This table records the calculated maximum atomic spin moment, formation energy, density and volume per atom for 10 crystals of three elements. All calculations were done with PBEsol in VASP.

```
crystal,structure,max. spin moment of an atom (μB),formation energy (eV/atom),density (g/cm³),volume per atom (Å³)
FeCo3Pd2,P3m1,2.8,0.089,10.174,12.12
FeCo2Pd,C2/m,2.8,0.162,9.679,12.02
MnFeSn,P6_3/mmc,2.7,0.146,8.954,14.19
VCo4Ni5,P4/mmm,1.7,0.083,8.950,10.76
HfMnB,P-62m,1.6,-0.576,11.306,11.96
FeSe3C,R-3c,1.4,0.321,6.314,16.03
Co3Ni3Ru2,P4mm,1.1,0.145,10.393,11.09
CoIr3W2,R-3m,0.9,0.135,19.406,14.31
MnCoGe2,C2/m,0.8,-0.240,8.292,12.97
Co7PdSi4,Pmm2,0.4,-0.442,8.008,10.91
```

No clear connection between the density and the maximum atomic spin moment was found in this set. In this set, the density was highest for CoIr3W2, with 19.406 g/cm³, and lowest for FeSe3C, with 6.314 g/cm³.